The table lists the heat capacity at 300 K, Debye temperature and mean nearest-neighbour distance of 18 crystals of three elements, calculated with PET-OMAD-S in UPET 0.3.1. The mean atomic mass is taken from the formulas. It is not an output of the calculations.

| crystal | mean atomic mass (u) | isobaric heat capacity at 300 K (J/(K·mol of atoms)) | elastic Debye temperature (K) | mean nearest-neighbour distance (Å) |
|---|---|---|---|---|
| CsAu3Se2 (P-3m1) | 147.0 | 24.5 | 87.19 | 2.6525 |
| GaAgSe2 (I-42d) | 83.9 | 24.0 | 190.25 | 2.4700 |
| GaIn3Sb4 (P-43m) | 112.7 | 24.2 | 200.65 | 2.7289 |
| CsRb3F4 (Pm-3m) | 58.2 | 25.4 | 209.73 | 2.8563 |
| Zn4Te3S (P-43m) | 84.5 | 23.9 | 239.36 | 2.4693 |
| La4SeS3 (Pm-3m) | 91.3 | 24.7 | 248.76 | 2.9297 |
| Al3GaSb4 (Pm) | 79.7 | 23.1 | 259.78 | 2.6542 |
| AlAgS2 (I-42d) | 49.7 | 22.0 | 264.15 | 2.3249 |
| LuNiSb (half-Heusler) | 118.5 | 24.4 | 286.75 | 2.6859 |
| Ta6SnSb (Pm-3) | 165.8 | 24.4 | 286.94 | 2.6982 |
| Al3Sb2P (Imm2) | 59.2 | 22.2 | 321.50 | 2.4727 |
| NiSiGe (half-Heusler) | 53.1 | 23.1 | 347.18 | 2.3949 |
| NbWMo2 (Cmmm) | 117.2 | 23.6 | 352.14 | 2.7144 |
| LaNi2P2 (I4/mmm) | 63.6 | 23.9 | 414.93 | 2.4378 |
| NbRhIr2 (P4/mmm) | 145.1 | 24.0 | 438.54 | 2.7372 |
| ZrMoSi (Pnma) | 71.8 | 22.4 | 498.03 | 2.5824 |
| LiTaO3 (P6_322) | 47.2 | 18.8 | 615.90 | 2.0039 |
| Sc3AlN4 (I4/mmm) | 27.2 | 19.2 | 923.71 | 2.1462 |

Values of Debye temperature range from 87.19 K for CsAu3Se2 to 923.71 K for Sc3AlN4. In most cases, the higher the Debye temperature, the lower the heat capacity at 300 K. Exceptions exist. One is NbRhIr2, whose Debye temperature of 438.54 K is higher than the 264.15 K of AlAgS2, while its heat capacity at 300 K of 24.0 J/(K·mol of atoms) is higher than the 22.0 J/(K·mol of atoms) of AlAgS2. The mean Debye temperature is 175.40 K among the 3 crystals that contain selenium and 377.29 K among the rest.